## Results for crystals that contain sulfur: formation energy, mean nearest-neighbour distance and density

Using VASP with PBEsol, I obtained the formation energy, mean nearest-neighbour distance and density of 11 crystals that contain sulfur, listed in the table below. These calculations do not show whether all of these crystals can be made. Some of them exist only on paper.

| crystal | structure | formation energy (eV/atom) | mean nearest-neighbour distance (Å) | density (g/cm³) |
|---|---|---|---|---|
| SnPb3TeSe2S | Pmm2 | −0.46 | 2.99 | 7.718 |
| HgSnPb3S5 | I4mm | −0.42 | 2.76 | 7.502 |
| Sn2Pb3Se4S | Cm | −0.50 | 2.95 | 7.424 |
| Sn4PbTe3S2 | I4mm | −0.32 | 2.89 | 6.459 |
| BaHf2PbS6 | P4/mmm | −1.41 | 2.66 | 6.226 |
| HfNbS4 | P-4m2 | −1.01 | 2.49 | 5.899 |
| ZnCd3S4 | Cmmm | −0.53 | 2.54 | 5.796 |
| Cd5SnSe4S2 | P3m1 | −0.49 | 2.61 | 5.196 |
| VCu3Se3S | R3m | −0.51 | 2.27 | 5.190 |
| Ga3InTe2S4 | Cm | −0.54 | 2.37 | 4.420 |
| Mg5TeS4 | R-3m | −1.31 | 2.65 | 3.308 |

The lowest density in this set is that of Mg5TeS4 (3.308 g/cm³), and the highest is that of SnPb3TeSe2S (7.718 g/cm³). The density and the mean nearest-neighbour distance mostly rise together in this table: a higher density usually goes with a larger mean nearest-neighbour distance. The tendency does not hold for HfNbS4 and Mg5TeS4. The density of HfNbS4 is higher (5.899 g/cm³, against 3.308 g/cm³ for Mg5TeS4). Its mean nearest-neighbour distance is smaller (2.49 Å, against 2.65 Å). Separating the 5 crystals that contain lead from the rest gives mean densities of 7.066 g/cm³ and 4.968 g/cm³, respectively.